For 11 crystals of space group R3m, mean nearest-neighbour distance, density of states near the Fermi level, density and formation energy were calculated with r2SCAN using VASP. The results are listed below.

| crystal | mean nearest-neighbour distance (Å) | DOS within 0.2 eV of the Fermi level (states/eV per atom) | density (g/cm³) | formation energy (eV/atom) |
|---|---|---|---|---|
| NbVCN | 2.12 | 0.42 | 7.0 | -0.8371 |
| TiNbCN | 2.16 | 0.34 | 6.6 | -1.2715 |
| ZrVCN | 2.16 | 0.44 | 6.6 | -1.1442 |
| HfTa2WC4 | 2.22 | 0.29 | 14.3 | -0.6419 |
| Zr2Nb3C2N3 | 2.23 | 0.33 | 7.6 | -1.3027 |
| Zr2HfNb2N5 | 2.23 | 0.34 | 9.0 | -1.6705 |
| HfNbCN | 2.24 | 0.33 | 10.8 | -1.3236 |
| ZrNbCN | 2.25 | 0.33 | 7.4 | -1.2861 |
| Al4InSb4N | 2.47 | 0.11 | 4.5 | -0.0708 |
| ZrTiSi | 2.53 | 0.44 | 4.7 | -0.2859 |
| In5Sb4As | 2.78 | 0.04 | 5.6 | -0.2584 |

Al4InSb4N has the highest formation energy, -0.0708 eV/atom, and Zr2HfNb2N5 the lowest, -1.6705 eV/atom. Density generally runs against formation energy: crystals whose formation energy is higher mostly have a lower density. HfTa2WC4 and ZrNbCN run against this tendency. HfTa2WC4 has the higher formation energy, -0.6419 eV/atom against -1.2861 eV/atom, yet its density is higher: 14.3 g/cm³ against 7.4 g/cm³. In the series TiNbCN -1.2715 eV/atom, ZrNbCN -1.2861 eV/atom, HfNbCN -1.3236 eV/atom, only one element changes, and formation energy decreases at every step. Averaged over the 6 crystals that contain niobium, formation energy is -1.2819 eV/atom. Over the other crystals it is -0.4802 eV/atom.